Crystals of space group R-3m: band gaps

Table of band gaps for 8 crystals of space group R-3m. The calculations were done in GPAW 26.7.0 with HSE06@PBE. Before these calculations, all structures had been relaxed with r2SCAN. The mean atomic mass doesn't depend on the calculations at all. It follows from the formula.

\begin{tabular}{lrr}
\hline
crystal & band gap (eV) & mean atomic mass (u) \\
\hline
K4ZnP2 & 1.619 & 41 \\
MgGeO2 & 1.867 & 32 \\
YTlS2 & 2.031 & 89 \\
AgHF2 & 3.576 & 37 \\
CaCN2 & 4.802 & 20 \\
NaSbF4 & 5.001 & 37 \\
ZrGeO4 & 6.285 & 38 \\
Ba2MgB2O6 & 6.656 & 38 \\
\hline
\end{tabular}

Sorting by mean atomic mass leaves the band gap column without any clear trend. Ba2MgB2O6 comes out with the largest band gap, 6.656 eV. The smallest band gap belongs to K4ZnP2, at 1.619 eV.